The calculations used vdW-DF-cx as implemented in SIESTA. They were carried out for 15 crystals of three elements. The table gives the resulting net spin moments per atom. Before these calculations, all structures were relaxed with PBEsol. The mean atomic mass is not a result of the calculations. It follows from the formula.

```
crystal   structure  mean atomic mass (u)  net moment per atom (μB)
Fe2NiRu        R-3m                  67.9                      1.17
CoIrW          Imma                 145.0                      0.30
Ga2CoO4      spinel                  37.5                      0.00
CoNiRu         Pmm2                  72.9                      0.58
TiMn3O6          R3                  30.9                      0.30
Fe7CoB4        Cmm2                  41.1                      1.02
CoNiPt         Imm2                 104.2                      0.94
MnGaCo2     Heusler                  60.6                      1.02
CoNiH2       P4/mmm                  29.9                      0.28
La2Mn2O7      Fd-3m                  45.4                      0.55
Sr2RhO4      I4/mmm                  48.9                      0.07
Fe7NiB4        Cmm2                  41.1                      0.99
Fe2CoNi        R-3m                  57.3                      1.66
MnCuSb        I-4m2                  80.1                      0.00
TiCr3O6          R3                  30.0                      0.20
```

No clear tendency links the mean atomic mass to the net spin moment per atom here. Split the table into the 4 crystals that contain iron and the others. The mean net spin moment per atom is 1.21 μB in the first group. It is 0.39 μB in the second.